For this part of the report we calculated the effective hole mass and lattice parameter a of 8 crystals of space group P3m1 that contain selenium using PBE+D3(BJ) in VASP 6.6.1, and the results are collected in the table.

\begin{tabular}{lrr}
\hline
crystal & hole mass (mₑ) & a (Å) \\
\hline
Ga7InSe8 & 0.191 & 3.8033 \\
Ga7InSe7S & 0.236 & 3.7771 \\
WMoTeSe3 & 1.078 & 3.3322 \\
Al8Te3Se3S2 & 0.321 & 3.8128 \\
W3MoTe2Se6 & 0.969 & 3.3335 \\
HfSn2SeS5 & 0.527 & 3.6700 \\
Ga3InTe2Se2 & 0.191 & 3.9942 \\
WMo3Se4S4 & 0.909 & 3.2120 \\
\hline
\end{tabular}

The 3 crystals that contain molybdenum have a mean effective hole mass of 0.985 mₑ, compared with 0.293 mₑ for the others. Most of the time, the crystals whose effective hole mass is larger are the ones whose lattice parameter a is smaller. This does not hold for WMoTeSe3 and WMo3Se4S4, though: the effective hole mass of WMoTeSe3 is larger (1.078 mₑ compared with 0.909 mₑ), yet its lattice parameter a is larger than that of WMo3Se4S4 (3.3322 Å compared with 3.2120 Å).